Net spin moment per atom, surface energy, density of states near the Fermi level and mean nearest-neighbour distance, calculated for films with (001) faces

For each of 6 films with (001) faces, the table gives the net spin moment per atom, surface energy, density of states near the Fermi level and mean nearest-neighbour distance as calculated with PBEsol in Quantum ESPRESSO 7.5.

<table>
<tr><th>crystal</th><th>crystal structure</th><th>film</th><th>net moment per atom (μB)</th><th>surface energy (J/m²)</th><th>DOS within 0.2 eV of the Fermi level (states/eV per atom)</th><th>mean nearest-neighbour distance (Å)</th></tr>
<tr><td>Sr2CrO4(001)</td><td>I4/mmm</td><td>12.6 Å</td><td>0.28</td><td>0.65</td><td>0.40</td><td>2.09</td></tr>
<tr><td>MnAs(001)</td><td>Pnma</td><td>6.0 Å</td><td>1.24</td><td>1.54</td><td>0.82</td><td>2.38</td></tr>
<tr><td>Fe(001)</td><td>fcc</td><td>3.4 Å</td><td>2.72</td><td>2.65</td><td>0.85</td><td>2.41</td></tr>
<tr><td>FeCo2(001)</td><td>I4/mmm</td><td>10.6 Å</td><td>1.99</td><td>3.10</td><td>1.29</td><td>2.45</td></tr>
<tr><td>CoPd(001)</td><td>C2/m</td><td>4.4 Å</td><td>1.20</td><td>2.14</td><td>1.25</td><td>2.47</td></tr>
<tr><td>NiPd3(001)</td><td>C2/c</td><td>6.6 Å</td><td>0.48</td><td>1.75</td><td>1.77</td><td>2.58</td></tr>
</table>

As a tendency, a higher density of states near the Fermi level goes with a larger mean nearest-neighbour distance. Compare FeCo2(001) with CoPd(001): the density of states near the Fermi level is 1.29 states/eV per atom against 1.25 states/eV per atom, so higher for FeCo2(001), while the mean nearest-neighbour distance of FeCo2(001) is smaller, 2.45 Å against 2.47 Å. The largest mean nearest-neighbour distance belongs to NiPd3(001) and the smallest mean nearest-neighbour distance to Sr2CrO4(001).